We consider here 7 films with (001) faces that contain molybdenum, whose surface energy, work function and mean nearest-neighbour distance were computed with PBEsol in VASP and are listed in the table that follows.

| crystal | crystal structure | film | surface energy (J/m²) | work function (eV) | mean nearest-neighbour distance (Å) |
|---|---|---|---|---|---|
| Pt2Mo(001) | Immm | 4.1 Å | 2.832 | 5.7 | 2.72 |
| W2Mo(001) | Fmmm | 20.0 Å | 3.477 | 4.9 | 2.69 |
| TaW2Mo(001) | C2/c | 6.8 Å | 3.360 | 4.8 | 2.69 |
| TaMo2(001) | Cmcm | 6.7 Å | 3.202 | 4.7 | 2.68 |
| WMo2(001) | Fmmm | 20.2 Å | 3.173 | 4.6 | 2.68 |
| W2Mo3(001) | C2/m | 8.1 Å | 3.763 | 4.2 | 2.57 |
| CrMoSi2(001) | P2_1 | 14.1 Å | 2.502 | 4.1 | 2.38 |

No crystal in the table exceeds Pt2Mo(001) in work function (5.7 eV), and none falls below CrMoSi2(001) (4.1 eV). A larger mean nearest-neighbour distance tends to accompany a larger work function in this table.